## Point defects in crystals that contain oxygen, calculated maximum atomic spin moment and maximum gap near the Fermi level

Using the unnamed code with B3LYP, we computed the maximum atomic spin moment and maximum gap near the Fermi level of 14 point defects in crystals that contain oxygen. The table gives the values. The crystal structures had been relaxed with PBEsol before these calculations.

| crystal | crystal structure | defect | max. spin moment of an atom (μB) | max. gap near the Fermi level (eV) |
|---|---|---|---|---|
| KBe2BO3F2 | R32 | F vacancy, cell of 35 atoms | 0.056 | 5.6 |
| Si3GeO8 | Immm | Bi-doped, cell of 48 atoms | 0.160 | 2.2 |
| ScInSi2O7 | C2 | Zn-doped, cell of 44 atoms | 0.190 | 4.9 |
| MgZn3O4 | P-4m2 | P-doped, cell of 32 atoms | 0.289 | 0.7 |
| ZrTi3O8 | P2 | P-doped, cell of 24 atoms | 0.369 | 1.2 |
| InGaZnO4 | R3m | Cd-doped, cell of 28 atoms | 0.402 | 1.8 |
| ScAlGa2O6 | R3 | Al vacancy, cell of 39 atoms | 0.493 | 4.0 |
| LaYAl2O6 | R32 | Al vacancy, cell of 39 atoms | 0.505 | 5.2 |
| Si2N2O | Cmc2_1 | Si vacancy, cell of 29 atoms | 0.602 | 4.0 |
| WMoO6 | P4/nmm | N-doped, cell of 32 atoms | 0.609 | 0.5 |
| Ti2AlCuO6 | R3 | Al vacancy, cell of 39 atoms | 0.741 | 1.3 |
| MgCr2O4 | I4_1/amd | O vacancy, cell of 27 atoms | 2.507 | 3.2 |
| Fe2TeSO8F2 | C2 | Ni-doped, cell of 28 atoms | 3.988 | 2.7 |
| MnSeO4 | Cmcm | Mn-on-Se antisite, cell of 36 atoms | 3.989 | 1.4 |

- No clear trend linked the maximum atomic spin moment to the maximum gap near the Fermi level in this set of crystals.
- The maximum atomic spin moment was largest for the Mn-on-Se antisite in MnSeO4 (3.989 μB) and smallest for the F vacancy in KBe2BO3F2 (0.056 μB).
- A similar maximum atomic spin moment did not mean a similar maximum gap near the Fermi level: the Si vacancy in Si2N2O had 0.602 μB and 4.0 eV, N-doped WMoO6 had 0.609 μB and 0.5 eV.